# Table of longitudinal speed of sound, minimum direct gap, birefringence and Debye temperature for crystals that contain lutetium

Below are 12 crystals that contain lutetium with their longitudinal speed of sound, minimum direct gap, birefringence and Debye temperature, each calculated with PBEsol using VASP.

```
crystal               longitudinal speed of sound (km/s)  minimum direct gap (eV)  birefringence, extraordinary less ordinary index  elastic Debye temperature (K)
LuNiP (half-Heusler)                                 4.8                      1.2                                              0.00                            325
LaLuO3 (P-6m2)                                       5.2                      2.0                                              0.28                            314
LuSc3N4 (P-43m)                                      6.3                      2.3                                              0.00                            394
Lu2GaInO6 (R3)                                       5.6                      2.6                                             −0.07                            410
LuVO4 (I4_1/amd)                                     5.9                      2.9                                              0.20                            422
KLuS2 (R-3m)                                         4.4                      3.0                                             −0.31                            296
LuNbSi2O8 (I-4m2)                                    7.8                      3.0                                              0.09                            634
LuScAlInO6 (R3)                                      6.5                      3.6                                             −0.07                            500
LiLuO2 (I4_1/amd)                                    5.1                      3.9                                              0.02                            423
LuScO3 (P-3m1)                                       5.5                      4.0                                             −0.08                            353
LuYO3 (R3c)                                          5.8                      4.5                                             −0.05                            427
LuBO3 (R-3c)                                         5.9                      5.4                                             −0.09                            460
```

A higher longitudinal speed of sound generally goes along with a higher Debye temperature in this table, although the trend is not strict. Compared with LiLuO2, LuSc3N4 has a higher longitudinal speed of sound (6.3 km/s against 5.1 km/s) and still a Debye temperature that is lower (394 K against 423 K). No crystal here exceeds LuNbSi2O8 in longitudinal speed of sound (7.8 km/s), and none falls below KLuS2 (4.4 km/s). The calculations leave open whether all of these crystals can be made, and some of them exist only on paper.